### Results for crystals of two elements: mean nearest-neighbour distance, formation energy and density

The following 9 crystals of two elements were calculated with PBE in SIESTA 5.4.2. The table gives their mean nearest-neighbour distance, formation energy and density. The mean atomic mass is computed from the formula and is not an output of the calculations.

| crystal | mean atomic mass (u) | mean nearest-neighbour distance (Å) | formation energy (eV/atom) | density (g/cm³) |
|---|---|---|---|---|
| ZrAl3 (I4/mmm) | 43 | 2.84 | -0.4929 | 4.09 |
| NiCu (P4/mmm) | 61 | 2.50 | 0.0691 | 8.95 |
| ScTe (P6_3/mmc) | 86 | 2.93 | -1.1706 | 5.56 |
| ZnAg2 (I4/mmm) | 94 | 2.79 | -0.0476 | 9.35 |
| ScIn3 (Cu3Au type) | 97 | 3.21 | -0.3083 | 6.89 |
| Zn3Au (Fm-3m) | 98 | 2.70 | -0.1199 | 10.82 |
| InPd2 (P6_3/mmc) | 109 | 2.71 | -0.4595 | 10.50 |
| NiW3 (Fm-3m) | 153 | 2.69 | 0.2635 | 16.82 |
| CdBi2 (I4_122) | 177 | 3.03 | 0.1052 | 8.11 |

At 16.82 g/cm³, the density of NiW3 is the highest in the set. The density of ZrAl3, 4.09 g/cm³, is the lowest. In general, a higher density goes with a smaller mean nearest-neighbour distance in this table. The tendency does not hold for ScIn3 and ZrAl3. Although ScIn3 has a higher density (6.89 g/cm³ against 4.09 g/cm³), its mean nearest-neighbour distance is larger (3.21 Å against 2.84 Å).